The table lists change in volume per atom and maximum gap near the Fermi level for 19 potassium-doped crystals, calculated with PBE in VASP.

```
crystal     crystal structure                                                             defect  change in volume (%)  max. gap near the Fermi level (eV)
CsHF2                  I4/mcm                                          K-doped, cell of 32 atoms                 -3.25                                6.54
Ba2MgB6O12                R-3                                          K-doped, cell of 42 atoms                  0.97                                5.15
Sr2ZrHfO6                I4/m                                          K-doped, cell of 40 atoms                  0.67                                3.84
Ba2ZrHfO6               Fm-3m                                          K-doped, cell of 40 atoms                 -0.17                                3.41
NaLiTa2O6                  R3                                          K-doped, cell of 40 atoms                  2.42                                3.22
NaLiTaNbO6                 R3                                          K-doped, cell of 40 atoms                  2.38                                3.11
Cs2TeCl6                Fm-3m                                          K-doped, cell of 36 atoms                 -1.51                                2.74
Sr2HfTiO6                I4/m                                          K-doped, cell of 30 atoms                  0.80                                2.63
BaTiO3                    R3m  K-doped, −1% biaxial strain in the (0001) plane, cell of 35 atoms                 -0.44                                2.49
RbNaH2                 P4/mmm                                          K-doped, cell of 32 atoms                 -1.69                                2.13
RbLuSe2                  R-3m                                          K-doped, cell of 28 atoms                 -0.67                                2.04
Na2Se            antifluorite                                          K-doped, cell of 48 atoms                  1.45                                2.01
SrTiO3       cubic perovskite                                          K-doped, cell of 35 atoms                  0.22                                1.85
CsMnI3               P6_3/mmc                                          K-doped, cell of 30 atoms                 -1.07                                1.82
BaPbSeS                   R3m                                          K-doped, cell of 28 atoms                 -0.76                                1.77
Sr2LaFeO6                 R-3                                          K-doped, cell of 30 atoms                  0.77                                0.59
BaMg2Bi2                P-3m1                                          K-doped, cell of 30 atoms                 -0.12                                0.50
RbScCdN2                P-4m2                                          K-doped, cell of 30 atoms                 -0.72                                0.38
BaSnO3       cubic perovskite                                          K-doped, cell of 40 atoms                 -0.20                                0.38
```

- The change in volume per atom ranges from -3.25 % for K-doped CsHF2 to 2.42 % for K-doped NaLiTa2O6.
- Change in volume per atom and maximum gap near the Fermi level look unrelated across these entries.
- 3 entries contain caesium. Their change in volume per atom averages -1.94 %, compared with 0.31 % for the others.